The table below lists the Debye temperature, bulk modulus and maximum zone-centre phonon frequency without LO shift of 10 crystals of three elements, calculated with SevenNet-0 in SevenNet. The mean atomic mass in the table is not a calculated result but follows directly from the chemical formula.

| crystal | structure | mean atomic mass (u) | elastic Debye temperature (K) | bulk modulus (GPa) | max. phonon at Γ, no LO shift (cm⁻¹) |
|---|---|---|---|---|---|
| NaLiHg | P-6m2 | 76.84 | 125.46 | 12.7 | 258.34 |
| CuSn2O3 | Cmm2 | 58.16 | 181.40 | 28.1 | 484.26 |
| MoSnS4 | Imma | 57.15 | 204.02 | 28.3 | 315.73 |
| Cd3PbSe4 | R3m | 107.54 | 133.22 | 38.4 | 175.88 |
| CuAuSn2 | Imm2 | 124.48 | 127.85 | 73.2 | 177.00 |
| SrPbO3 | Imma | 68.56 | 319.41 | 101.8 | 567.03 |
| Ti2Al3Cu | Cm | 40.04 | 335.84 | 109.8 | 308.83 |
| MgTa2O6 | Cmmm | 53.58 | 476.84 | 169.2 | 842.33 |
| Os2Sb2O7 | Fd-3m | 66.91 | 402.47 | 214.6 | 637.57 |
| ZrNb3N4 | P-6m2 | 53.25 | 523.16 | 305.4 | 594.56 |

- Of the crystals in the table, ZrNb3N4 has the highest bulk modulus, at 305.4 GPa, and NaLiHg has the lowest, at 12.7 GPa.
- Crystals with a higher bulk modulus tend to have a higher Debye temperature as well, though the trend is not strict.
- Among the crystals that break the pattern are CuAuSn2 and CuSn2O3, where a higher bulk modulus for CuAuSn2 (73.2 GPa against 28.1 GPa) goes with a lower Debye temperature (127.85 K against 181.40 K).
- Separating out the 3 crystals that contain tin gives a mean bulk modulus of 43.2 GPa for that group and 136.0 GPa for the remainder.